Calculated volume per atom, formation energy and band gap of crystals of four elements

I run PBEsol calculations in the unnamed plane-wave code for 12 crystals of four elements, and the table shows the resulting volume per atom, formation energy and band gap. The mean atomic mass is taken from the formula, not from the calculations.

| crystal | structure | mean atomic mass (u) | volume per atom (Å³) | formation energy (eV/atom) | band gap (eV) |
|---|---|---|---|---|---|
| La2ScInO6 | C2/m | 53.36 | 13.51 | −3.07 | 4.201 |
| Li6Si2SnF18 | P3 | 20.68 | 10.45 | −3.02 | 5.987 |
| Ca2Ti2SO5 | Fmm2 | 28.79 | 13.73 | −2.95 | 2.285 |
| Li6SiSn2F18 | P3 | 24.04 | 11.02 | −2.88 | 5.545 |
| Ti2SnPbO6 | I4mm | 51.76 | 13.01 | −2.37 | 1.111 |
| LiScRhSb | F-43m | 69.14 | 16.08 | −0.89 | 0.949 |
| TiTaV2Si4 | Pmm2 | 55.38 | 13.98 | −0.43 | 0.000 |
| Pb6Te3SeS2 | Pmmm | 147.42 | 30.20 | −0.39 | 0.000 |
| Sn6Te3SeS2 | Pmmm | 103.18 | 28.10 | −0.30 | 0.000 |
| Ge6Te3SeS2 | Pmmm | 80.14 | 23.02 | −0.10 | 0.000 |
| ZnSnSbP | Cc | 84.21 | 26.25 | −0.08 | 0.186 |
| Hg6Te3SeS2 | Pmmm | 144.12 | 24.27 | −0.03 | 0.000 |

As a rule, though not a strict one, a crystal with a larger volume per atom also has a higher mean atomic mass. Compare Ca2Ti2SO5 with La2ScInO6. The volume per atom is 13.73 Å³ for Ca2Ti2SO5 and 13.51 Å³ for La2ScInO6. The mean atomic mass is 28.79 u and 53.36 u. So Ca2Ti2SO5 has the larger volume per atom and yet the lower mean atomic mass. Li6Si2SnF18 has the smallest volume per atom, 10.45 Å³, and Pb6Te3SeS2 the largest, 30.20 Å³. The crystals that contain selenium (4 of them) have a mean volume per atom of 26.40 Å³, the others one of 14.75 Å³.

The calculations do not tell us whether every one of these crystals can be made, and some are known only on paper.